## Computed Young's modulus, longitudinal speed of sound and volume per atom of crystals of space group Pm-3m

The Young's modulus, longitudinal speed of sound and volume per atom of 15 crystals of space group Pm-3m, calculated at the PBEsol level with Quantum ESPRESSO, are listed in the table.

```
crystal,Young's modulus (GPa),longitudinal speed of sound (km/s),volume per atom (Å³)
LaB6,321.76,8.65,10.07
Li4H3I,46.22,4.95,15.54
Ba3MgS4,68.96,4.63,29.29
Ba3CdO4,97.37,4.56,19.25
La3AlP,72.52,4.37,33.44
Ba4Se3O,63.03,3.88,32.48
Sc4Bi3Sb,86.24,3.85,25.76
ScPb3S4,73.38,3.85,23.76
NaAg3Cl4,30.11,3.57,20.49
Rb4ClF3,29.93,3.34,26.34
Cs3LiF4,31.12,3.22,23.85
Cs3NaF4,31.04,3.17,24.15
Cs3KF4,30.41,3.13,24.78
Cs3RbF4,29.65,3.00,25.35
CsNa3I4,16.34,2.47,41.07
```

In most cases, the longitudinal speed of sound is higher where the Young's modulus is higher. This tendency is not followed by Sc4Bi3Sb and Li4H3I. Although the Young's modulus of Sc4Bi3Sb is higher (86.24 GPa against 46.22 GPa), its longitudinal speed of sound of 3.85 km/s is lower than the 4.95 km/s of Li4H3I. A steady decline in Young's modulus is observed along the series Cs3LiF4 31.12 GPa, Cs3NaF4 31.04 GPa, Cs3KF4 30.41 GPa, Cs3RbF4 29.65 GPa, in which one element is exchanged for successively heavier members of the same group.